## Data set of crystals of space group P4/mmm with Debye temperature, elastic constant C13 and density

Each row holds one of 7 crystals of space group P4/mmm, together with its Debye temperature, elastic constant C13 and density. The values come from PET-OMat-S calculations run in UPET.

| crystal | elastic Debye temperature (K) | C13 (GPa) | density (g/cm³) |
|---|---|---|---|
| InCuAu2 | 155 | 95.55 | 13.594 |
| Mn5Co4Pt | 422 | 176.40 | 9.490 |
| NiCu2Ag | 319 | 128.99 | 9.402 |
| TaAl2Co | 415 | 110.98 | 8.427 |
| Mn6Ga2CN | 477 | 86.82 | 7.564 |
| Ti2MnRh | 447 | 121.80 | 7.521 |
| NiRuSi2 | 435 | 173.92 | 7.462 |

Crystals with a higher Debye temperature mostly have a lower density, though not every pair follows this. One exception is Mn6Ga2CN: its Debye temperature is higher than that of NiRuSi2 (477 K against 435 K), yet its density is higher, at 7.564 g/cm³ against 7.462 g/cm³. A mean Debye temperature of 449 K is found for the 3 crystals that contain manganese, and one of 331 K for all others. The highest Debye temperature in the table belongs to Mn6Ga2CN, at 477 K, and the lowest to InCuAu2, at 155 K.